We report the ionisation energy and minimum direct gap of 13 sheets that contain tin, calculated at the LDA level with GPAW 26.7.0. The crystal structures had previously been relaxed with r2SCAN+D3(BJ).

```json
[
  {"crystal": "PtSnS4", "form": "2 layers", "ionisation energy (eV)": 6.197, "minimum direct gap (eV)": 1.25},
  {"crystal": "TiSn3SeS7", "form": "single layer", "ionisation energy (eV)": 6.635, "minimum direct gap (eV)": 0.41},
  {"crystal": "HfSnS4", "form": "single layer", "ionisation energy (eV)": 6.726, "minimum direct gap (eV)": 0.83},
  {"crystal": "SnF4", "form": "4 layers", "ionisation energy (eV)": 10.974, "minimum direct gap (eV)": 3.54},
  {"crystal": "HfSn2Se5S", "form": "2 layers", "ionisation energy (eV)": 6.047, "minimum direct gap (eV)": 0.71},
  {"crystal": "GeSn2Se6", "form": "single layer", "ionisation energy (eV)": 5.861, "minimum direct gap (eV)": 0.37},
  {"crystal": "ZrSn3Se8", "form": "2 layers", "ionisation energy (eV)": 6.144, "minimum direct gap (eV)": 0.19},
  {"crystal": "BaSnF4", "form": "2 layers", "ionisation energy (eV)": 5.847, "minimum direct gap (eV)": 3.36},
  {"crystal": "Hf2SnS6", "form": "2 layers", "ionisation energy (eV)": 6.726, "minimum direct gap (eV)": 1.40},
  {"crystal": "SnO", "form": "3 layers", "ionisation energy (eV)": 4.557, "minimum direct gap (eV)": 1.80},
  {"crystal": "Pt2SnSe4S2", "form": "2 layers", "ionisation energy (eV)": 5.936, "minimum direct gap (eV)": 1.20},
  {"crystal": "ZrHfSn2S8", "form": "2 layers", "ionisation energy (eV)": 6.785, "minimum direct gap (eV)": 1.39},
  {"crystal": "SnH4N2F2", "form": "2 layers", "ionisation energy (eV)": 6.126, "minimum direct gap (eV)": 3.40}
]
```

For the crystals listed, knowledge of the minimum direct gap gives little indication of the ionisation energy. SnF4 shows the largest minimum direct gap of the set (3.54 eV). At the other end lies ZrSn3Se8, with 0.19 eV. Averaged over the 3 crystals that contain fluorine, the minimum direct gap is 3.43 eV. For the other crystals the mean is 0.95 eV.